# Results for crystals of two elements: elastic constant C12, volume per atom and band gap

Here the calculated elastic constant C12, volume per atom and band gap are shown for 12 crystals of two elements. The values come from PBE+D3(BJ) calculations carried out in VASP 6.6.1.

```
crystal,structure,C12 (GPa),volume per atom (Å³),band gap (eV)
SnO2,P4_2/mnm,154,12.410,0.788
CdO,zinc blende,94,16.732,0.000
SnO2,P6_3mc,91,13.272,1.627
CuO,P4_2/mmc,79,10.947,0.000
NiTe2,Pa-3,62,21.081,0.000
CdS,zinc blende,54,25.191,1.115
SrO,rock salt,45,17.166,3.271
CdSe,rock salt,41,22.670,0.000
BeTe,wurtzite,37,21.779,2.151
GaSb,zinc blende,36,28.828,0.000
InS,P-6m2,26,26.180,0.748
MgTe,rock salt,24,25.329,0.450
```

Looking at the elastic constant C12 column, SnO2 (P4_2/mnm) comes out on top with 154 GPa and MgTe at the bottom with 24 GPa. Across most of the table, the crystals with a higher elastic constant C12 are the ones with a smaller volume per atom. This does not hold for CdO and CuO. Although CdO has the higher elastic constant C12 of the two (94 GPa against 79 GPa), its volume per atom is larger, at 16.732 Å³ against 10.947 Å³. The comparison of CdS with BeTe gives a further exception. Although CdS reaches a higher elastic constant C12 of 54 GPa, compared with 37 GPa for BeTe, its volume per atom (25.191 Å³) is larger than that of BeTe (21.779 Å³). Among the crystals, 5 contain oxygen. Their mean elastic constant C12 is 93 GPa, compared with 40 GPa for the remaining ones.